Table of density of states near the Fermi level, distance to the site's neighbours and change in volume per atom: point defects in crystals that contain copper

Listed below are 8 point defects in crystals that contain copper together with their density of states near the Fermi level, distance to the site's neighbours and change in volume per atom. The values come from LAK calculations performed in VASP.

| crystal | crystal structure | defect | DOS within 0.4 eV of the Fermi level (states/eV per atom) | mean distance to neighbours (Å) | change in volume (%) |
|---|---|---|---|---|---|
| Ti2AlCu | P4/mmm | 25% Pb | 1.0 | 2.97 | 3.93 |
| Al2Cu | I4/mcm | 25% V | 0.5 | 2.60 | 3.21 |
| AlNiCuAg | F-43m | Pb-doped, cell of 32 atoms | 0.4 | 2.78 | 3.28 |
| CuAuSnBi | Pmm2 | 25% Pb | 0.4 | 3.07 | 1.79 |
| LuInCu2 | Heusler | 25% Ag | 0.3 | 2.95 | 5.25 |
| Al3Cu2 | R-3m | 25% Au | 0.3 | 2.82 | 5.64 |
| MnCu2SnS4 | I-42m | 25% Br | 0.2 | 2.78 | 10.28 |
| Ba2LaTaCu2O8 | P4/mmm | In-doped, cell of 28 atoms | 0.1 | 2.10 | 3.07 |

Among the crystals listed, MnCu2SnS4 with 25% Br has the largest change in volume per atom, at 10.28 %, while CuAuSnBi with 25% Pb has the smallest, at 1.79 %. No clear relation between the density of states near the Fermi level and the change in volume per atom is apparent in this table.